**Results for crystals of space group R-3 that contain oxygen: minimum direct gaps**

For 15 crystals of space group R-3 that contain oxygen, the minimum direct gaps were calculated with PBE0@PBE using GPAW. The results are tabulated below. Structures used here came from an earlier relaxation with PBE. The column for mean atomic mass came from the chemical formula alone, not from any calculation.

| crystal | mean atomic mass (u) | minimum direct gap (eV) |
|---|---|---|
| KTaO3 | 53.6 | 7.251 |
| Al3GaO6 | 24.7 | 7.136 |
| LiTaO3 | 47.2 | 6.997 |
| Lu2O3 | 79.6 | 6.601 |
| La4Zr3O12 | 53.8 | 6.597 |
| Ba2LaSbO6 | 63.1 | 6.427 |
| Li2TaNbO6 | 38.4 | 5.500 |
| TaHO3 | 46.0 | 5.425 |
| NaSbO3 | 38.5 | 5.123 |
| Ga2O3 | 37.5 | 4.936 |
| ZnSnO3 | 46.4 | 3.928 |
| GaInO3 | 46.5 | 3.844 |
| Li2NbBiO6 | 41.2 | 3.616 |
| LiBiO3 | 52.8 | 3.245 |
| Hf8O13 | 77.9 | 2.076 |

KTaO3 came out with the largest minimum direct gap (7.251 eV), while Hf8O13 had the smallest minimum direct gap (2.076 eV). In this table, knowing the minimum direct gap of a crystal said little about its mean atomic mass. Although the minimum direct gap was almost equal for Al3GaO6 and LiTaO3 (7.136 eV, 6.997 eV), the mean atomic mass was 24.7 u for Al3GaO6 and 47.2 u for LiTaO3. The 4 crystals that contain tantalum had a mean minimum direct gap of 6.293 eV. The others had a mean of 4.866 eV.